**Table: ionisation energy, electron affinity and minimum direct gap, films that contain zinc**

Table of ionisation energy, electron affinity and minimum direct gap, calculated with PBE+D3 in SIESTA, covering 9 films that contain zinc. Structures were relaxed beforehand with PBE.

| crystal | crystal structure | film | ionisation energy (eV) | electron affinity (eV) | minimum direct gap (eV) |
|---|---|---|---|---|---|
| InGaZnO4(11-20) | R3m | 6.7 Å | 6.3 | 4.743 | 1.6 |
| ZnGeP2(110) | I-42d | 7.8 Å | 5.3 | 4.581 | 1.1 |
| ZnGeN2(100) | Pna2_1 | 11.0 Å | 5.3 | 4.141 | 1.1 |
| Zn2Cd3TeSe4(010) | Cm | 8.6 Å | 5.6 | 3.903 | 1.7 |
| ZnHgTeS(11-20) | R3m | 6.5 Å | 5.3 | 3.896 | 1.4 |
| Zn4CdSe4S(100) | Imm2 | 6.1 Å | 5.8 | 3.720 | 2.1 |
| ZnCd2Te3(100) | I-4m2 | 6.9 Å | 5.2 | 3.572 | 1.6 |
| Zn2TeS(11-20) | R3m | 6.2 Å | 5.4 | 3.231 | 2.2 |
| MgZnO2(11-20) | P3m1 | 6.6 Å | 5.6 | 3.226 | 2.3 |

In crystals whose minimum direct gap is larger, the electron affinity is mostly smaller. The trend fails for InGaZnO4(11-20) and ZnGeN2(100). Although the minimum direct gap of InGaZnO4(11-20) is larger (1.6 eV, against 1.1 eV), its electron affinity is larger, at 4.743 eV against 4.141 eV.